# Crystals that contain germanium: density and mean nearest-neighbour distance

This entry gives density and mean nearest-neighbour distance for 6 crystals that contain germanium. The values come from rev-vdW-DF2 calculations in VASP.

```
crystal               density (g/cm³)  mean nearest-neighbour distance (Å)
GeSn3Se4 (Pm-3m)                5.927                                 2.97
Ge2Pb2Te2SeS (Pm)               6.719                                 2.79
Sc2Ge2Sb2Te3Se5 (Pm)            5.571                                 2.74
Ge2Sn2Te2SeS (Pm)               5.701                                 2.71
GeSnSb4S8 (Cm)                  4.634                                 2.66
Si3GeSn2 (P3m1)                 4.273                                 2.45
```

For mean nearest-neighbour distance, the top value is 2.97 Å, for GeSn3Se4. The bottom value is 2.45 Å, for Si3GeSn2. There is a tendency here. Crystals with a higher density usually have a larger mean nearest-neighbour distance. Compare Ge2Pb2Te2SeS with GeSn3Se4. Ge2Pb2Te2SeS has the higher density (6.719 g/cm³ against 5.927 g/cm³), but its mean nearest-neighbour distance is smaller (2.79 Å against 2.97 Å).